**Calculated Poisson's ratio, density, shear modulus and elastic constant C12 for crystals that contain lithium**

Let's look at 10 crystals that contain lithium. We use MACE 0.3.16 with MACE-MPA-0 to calculate their Poisson's ratio, density, shear modulus and elastic constant C12, and the table sums them up.

```
crystal              Poisson's ratio  density (g/cm³)  shear modulus (GPa)  C12 (GPa)
Li3InB (Pm-3m)                  0.26              3.0                 16.3        1.6
BaLi4Se2I2 (P4/mmm)             0.30              3.5                 10.4       18.4
LiInS (P4/mmm)                  0.34              3.8                  9.3       18.8
Li6NiCl8 (Fm-3m)                0.27              2.3                 17.9       22.6
LiLa2ZnTl2 (P-6m2)              0.24              8.0                 23.4       29.1
NaLi4Ag3S4 (P-43m)              0.34              3.7                 15.6       32.4
BaLiPdH3 (P6_3/mmc)             0.34              4.8                 15.6       39.6
LiAu2N (P4/mmm)                 0.35              9.5                 21.5       51.2
Li3NbGa3O8 (R-3m)               0.30              4.8                 45.4       90.1
LiScPb2O6 (P-31m)               0.29              7.1                 60.1      105.0
```

Of all these crystals, Li6NiCl8 shows the lowest density at 2.3 g/cm³, while LiAu2N reaches 9.5 g/cm³, the highest density here. The table shows a clear tendency. Crystals whose elastic constant C12 is higher mostly have a density that is higher too. Not every pair follows it. Li3NbGa3O8 has an elastic constant C12 of 90.1 GPa and LiLa2ZnTl2 one of 29.1 GPa, but the density of Li3NbGa3O8 is 4.8 g/cm³, which is lower than the 8.0 g/cm³ of LiLa2ZnTl2.

Keep in mind that calculations like these cannot show whether every one of these crystals can be made. Some exist only on paper.